Below are lattice parameter a and density of 9 crystals of space group I-4, calculated with PBEsol+U using VASP 6.6.1. The mean atomic mass needs no calculation, just the formula.

```
crystal,a (Å),density (g/cm³),mean atomic mass (u)
ZnCu2GeTe4,5.984,6.1,96.9
Cu2ZnSnSe4,5.651,5.8,78.4
AlGaCu2Te4,6.003,5.7,91.8
MnAlCdAgO4,4.985,5.6,45.8
AlGaCu2Se4,5.579,5.2,67.5
MgZnAlCuTe4,6.134,5.0,86.3
Al2CuAuS4,5.398,4.8,55.3
AlGaCu2S4,5.281,4.0,44.0
Mg2SiGeP4,5.751,2.7,34.2
```

The largest lattice parameter a belongs to MgZnAlCuTe4 (6.134 Å) and the smallest to MnAlCdAgO4 (4.985 Å). A higher mean atomic mass usually goes with a larger lattice parameter a.

Al2CuAuS4 and Mg2SiGeP4 go against this: Al2CuAuS4 has the higher mean atomic mass (55.3 u vs 34.2 u), yet its lattice parameter a is smaller (5.398 Å vs 5.751 Å). The lattice parameter a averages 6.040 Å over the 3 crystals that contain tellurium and 5.441 Å over the rest.